# Computed refractive index, minimum optical phonon frequency and minimum direct gap for a set of crystals of space group P4/nmm that contain oxygen

The following table contains the calculated refractive index, minimum optical phonon frequency and minimum direct gap for 7 crystals of space group P4/nmm that contain oxygen. All values were obtained with PBE in Quantum ESPRESSO 7.5.

\begin{tabular}{lrrr}
\hline
crystal & long-wavelength refractive index & min. optical phonon at Γ (cm⁻¹) & minimum direct gap (eV) \\
\hline
LaClO & 2.069 & 101.6 & 4.096 \\
YClO & 2.061 & 83.7 & 5.134 \\
LaCuSeO & 2.853 & 47.5 & 1.495 \\
LaCuSO & 2.718 & 57.6 & 1.694 \\
LiLaSO & 2.265 & 75.8 & 3.177 \\
LaOF & 1.897 & -58.7 & 4.733 \\
LaAgSO & 2.637 & 30.6 & 1.336 \\
\hline
\end{tabular}

The minimum direct gap was largest for YClO (5.134 eV) and smallest for LaAgSO (1.336 eV). A tendency was seen for the refractive index to be lower in crystals with a larger minimum direct gap. For YClO and LaOF, the relation was reversed: YClO had the larger minimum direct gap (5.134 eV, compared with 4.733 eV), yet its refractive index (2.061) was higher than that of LaOF (1.897). In the table, imaginary phonon frequencies were listed as negative numbers. Their presence showed that the structure was not stable in the form considered.